# Survey of elastic constant C13 and volume per atom across crystals of space group P4/mmm

Calculations with r2SCAN in VASP give the elastic constant C13 and volume per atom of 14 crystals of space group P4/mmm. The table collects the results. The column for mean atomic mass is taken from the formula alone, not from the calculations.

```
crystal	mean atomic mass (u)	C13 (GPa)	volume per atom (Å³)
K2PtCl4	59.3	9	29.0
RbMg4As2P	45.4	9	25.4
K2NiCl4	39.8	10	28.4
TiSF2	29.5	25	17.6
SrAgO2	56.9	29	14.9
MnIn2	94.9	35	22.8
ZrTaSi2	82.1	45	18.1
Y2PN	55.7	48	19.0
ZrHfCN	73.9	111	12.3
Sc5InN6	35.3	112	11.7
HgPd	153.5	120	17.7
CdPd	109.4	121	17.1
ScInN2	46.9	131	12.1
NiPd2Sn	97.6	135	15.0
```

On the whole, the elastic constant C13 is lower where the volume per atom is larger. This is a tendency, not a law. Compare HgPd and SrAgO2. The volume per atom of HgPd is larger, at 17.7 Å³ against 14.9 Å³. Yet its elastic constant C13 is higher: 120 GPa against 29 GPa.

NiPd2Sn and Sc5InN6 also run against the tendency. With 15.0 Å³, the volume per atom of NiPd2Sn is larger than the 11.7 Å³ of Sc5InN6. The elastic constant C13 of NiPd2Sn, at 135 GPa, is higher than that of Sc5InN6, at 112 GPa. Take SrAgO2, with a volume per atom of 14.9 Å³, and NiPd2Sn, with 15.0 Å³. The two are close. The elastic constant C13, at 29 GPa and 135 GPa, is not.